Here we list 8 crystals of space group Pm that contain lead together with their band gaps. The values are results of LDA calculations that we run in GPAW 26.7.0. The crystal structures used here are relaxed beforehand with r2SCAN. Unlike the other values, the mean atomic mass follows directly from the formula.

| crystal | mean atomic mass (u) | band gap (eV) |
|---|---|---|
| ZrTiSnPb3O9 | 68 | 2.55 |
| HfTi2Pb3O9 | 69 | 1.90 |
| Hg2Pb6Se5S3 | 133 | 0.77 |
| Zn3PbTe2Se2 | 102 | 0.44 |
| Cd2Pb6Se5S3 | 122 | 0.43 |
| Pb2TeSe | 155 | 0.42 |
| SiGe2Sn4Pb | 107 | 0.00 |
| Si7Pb | 50 | 0.00 |

We find no clear link between mean atomic mass and band gap in these data.

Measured band gaps are usually larger than those from LDA.